Below we give the minimum direct gaps for 16 crystals of four elements, as calculated with G0W0@PBE in VASP. We relax all crystal structures with r2SCAN before these calculations. Unlike the other columns, the mean atomic mass is not a calculated result. It follows from the formula alone.

| crystal | structure | mean atomic mass (u) | minimum direct gap (eV) |
|---|---|---|---|
| ZrTiCo2As2 | P-4m2 | 67.8 | 1.88 |
| LaCuSeO | P4/nmm | 74.4 | 2.28 |
| ScNbPb2O6 | P4/mmm | 64.8 | 2.62 |
| NbCu3Se2S2 | Cmm2 | 63.2 | 2.74 |
| CsKMgSe2 | P-4m2 | 70.9 | 3.01 |
| ZrTiGe2O8 | Immm | 34.4 | 3.08 |
| HfTiGe2O8 | C2/m | 41.6 | 3.13 |
| SrTi2PbO6 | P4/mmm | 48.7 | 3.21 |
| Sc2ZrPbO6 | R32 | 48.4 | 3.37 |
| Rb2NbSbO6 | Fm-3m | 48.2 | 3.53 |
| BaCaTi2O6 | Pmm2 | 36.9 | 3.89 |
| BaSrZr2O6 | Pmm2 | 50.3 | 5.01 |
| CaHfAl2O6 | R32 | 36.9 | 5.69 |
| Ba2CaB2O6 | R-3m | 39.3 | 6.22 |
| Ba2MgB2O6 | R-3m | 37.9 | 6.91 |
| Sr2H3NO6 | P-62m | 24.0 | 6.92 |

- Of all entries, Sr2H3NO6 shows the largest minimum direct gap, at 6.92 eV, while ZrTiCo2As2 shows the smallest minimum direct gap, at 1.88 eV.
- A higher mean atomic mass mostly goes with a smaller minimum direct gap in this set.
- BaSrZr2O6 and ZrTiGe2O8 illustrate a departure: the mean atomic mass is 50.3 u for BaSrZr2O6 and 34.4 u for ZrTiGe2O8, but the minimum direct gap of BaSrZr2O6 (5.01 eV) is larger than that of ZrTiGe2O8 (3.08 eV).
- The 4 crystals that contain barium have a mean minimum direct gap of 5.51 eV, and the remaining ones a mean minimum direct gap of 3.46 eV.